### A comparison of density of states near the Fermi level, mean nearest-neighbour distance and work function across films with (110) faces

Calculations with PBEsol, performed in VASP, provide the density of states near the Fermi level, mean nearest-neighbour distance and work function of the 10 films with (110) faces gathered in the following table.

```
crystal          crystal structure                    film  DOS within 0.2 eV of the Fermi level (states/eV per atom)  mean nearest-neighbour distance (Å)  work function (eV)
NaBi(110)                   P4/mmm                   9.6 Å                                                      0.430                                3.251                 3.1
BeNi(110)                CsCl type                   9.1 Å                                                      0.433                                2.216                 5.3
Al2CoRu(110)               Heusler                   6.2 Å                                                      1.074                                2.486                 4.8
LaZn2(110)                    Imma                   7.9 Å                                                      0.767                                2.712                 3.1
Al4Ni(110)                    I4/m                   4.3 Å                                                      0.686                                2.518                 4.5
W(110)                           –  11 Å, W at the surface                                                      0.694                                2.681                 4.8
AuSn(110)                CsCl type                  14.8 Å                                                      0.444                                2.953                 4.4
Pd3Sn10Pb2(110)                  –  8 Å, Pb at the surface                                                      0.449                                2.702                 4.0
MgCuSb(110)           half-Heusler                  10.9 Å                                                      0.182                                2.615                 4.1
AlCo2Cu2(110)                 Imm2                   6.2 Å                                                      0.792                                2.418                 4.8
```

A larger mean nearest-neighbour distance generally goes along with a smaller work function in this set. An example of an exception is provided by W(110) and Al4Ni(110). The mean nearest-neighbour distance is larger for W(110) (2.681 Å) than for Al4Ni(110) (2.518 Å), but the work function is larger for W(110), at 4.8 eV against 4.5 eV. Consider LaZn2(110) and Pd3Sn10Pb2(110): their mean nearest-neighbour distances nearly coincide (2.712 Å and 2.702 Å), whereas the work function is 3.1 eV for the former and 4.0 eV for the latter. Of all entries, NaBi(110) shows the largest mean nearest-neighbour distance and BeNi(110) the smallest.